**Crystals of space group R-3m: effective hole mass and formation energy**

All values below are calculated results, not measurements: effective hole mass and formation energy of 8 crystals of space group R-3m, obtained with PBEsol using GPAW.

| crystal | hole mass (mₑ) | formation energy (eV/atom) |
|---|---|---|
| KNa4AgSb2 | 0.4 | -0.373 |
| Na5CuSb2 | 0.4 | -0.322 |
| ZrSi3Ge2N8 | 0.5 | -0.705 |
| RbInSe2 | 0.5 | -0.832 |
| Ca2PCl | 0.7 | -1.710 |
| NaPt2S3 | 1.3 | -0.642 |
| Cs2LiInCl6 | 1.6 | -1.745 |
| Mg2Pt3O8 | 1.9 | -1.246 |

Crystals with a higher formation energy tend to have a smaller effective hole mass, though not without exceptions. Compare NaPt2S3 with RbInSe2: formation energy -0.642 eV/atom against -0.832 eV/atom, so NaPt2S3 has the higher formation energy. Its effective hole mass, 1.3 mₑ, is still larger than the 0.5 mₑ of RbInSe2. 3 of the crystals contain sodium. Their mean formation energy is -0.446 eV/atom, compared with -1.248 eV/atom for the rest. The highest formation energy in the table belongs to Na5CuSb2 (-0.322 eV/atom), the lowest to Cs2LiInCl6 (-1.745 eV/atom).